# Results for point defects in crystals that contain niobium, maximum shift of a host atom, defect formation energy and outward shift of the neighbours

The table below lists the maximum shift of a host atom, defect formation energy and outward shift of the neighbours of 9 point defects in crystals that contain niobium, all calculated with PBE in the unnamed code.

```json
[
  {"crystal": "TaNbO5", "crystal structure": "Immm", "defect": "O vacancy (site 1 of 5), cell of 41 atoms", "max. shift of a host atom (Å)": 0.3, "defect formation energy (eV)": 4.89, "mean outward shift of neighbours (Å)": 0.109},
  {"crystal": "LiZrNbCu", "crystal structure": "Pmm2", "defect": "Zr-on-Li antisite (next to 2 Cu, 2 Li, 6 Nb and 1 Zr), cell of 32 atoms", "max. shift of a host atom (Å)": 0.3, "defect formation energy (eV)": 0.30, "mean outward shift of neighbours (Å)": 0.099},
  {"crystal": "Ta3NbN4", "crystal structure": "Cmm2", "defect": "Nb-on-Ta antisite (site 1 of 2), cell of 32 atoms", "max. shift of a host atom (Å)": 0.0, "defect formation energy (eV)": -0.02, "mean outward shift of neighbours (Å)": 0.011},
  {"crystal": "TiNbMo2", "crystal structure": "C2/m", "defect": "Ti-on-Mo antisite, cell of 32 atoms", "max. shift of a host atom (Å)": 0.1, "defect formation energy (eV)": 0.09, "mean outward shift of neighbours (Å)": 0.010},
  {"crystal": "Ti5Nb", "crystal structure": "P6/mmm", "defect": "Nb-on-Ti antisite (14-fold site), cell of 36 atoms", "max. shift of a host atom (Å)": 0.0, "defect formation energy (eV)": 0.08, "mean outward shift of neighbours (Å)": 0.004},
  {"crystal": "NbReMoS6", "crystal structure": "–", "defect": "S vacancy (next to 2 Nb and 1 Re), sheet, cell of 26 atoms", "max. shift of a host atom (Å)": 0.1, "defect formation energy (eV)": 2.49, "mean outward shift of neighbours (Å)": 0.000},
  {"crystal": "NbWMo2", "crystal structure": "Cmm2", "defect": "Mo vacancy (8-fold site), cell of 35 atoms", "max. shift of a host atom (Å)": 0.0, "defect formation energy (eV)": 3.50, "mean outward shift of neighbours (Å)": -0.019},
  {"crystal": "NbW", "crystal structure": "Cmmm", "defect": "Nb vacancy, cell of 31 atoms", "max. shift of a host atom (Å)": 0.1, "defect formation energy (eV)": 3.54, "mean outward shift of neighbours (Å)": -0.072},
  {"crystal": "TaNb3P4", "crystal structure": "Pm", "defect": "Ta vacancy, cell of 31 atoms", "max. shift of a host atom (Å)": 0.6, "defect formation energy (eV)": 2.11, "mean outward shift of neighbours (Å)": -0.182}
]
```

The outward shift of the neighbours spans from -0.182 Å for the Ta vacancy in TaNb3P4 up to 0.109 Å for the O vacancy in TaNbO5. In this table the defect formation energy and the outward shift of the neighbours show no clear relation to each other.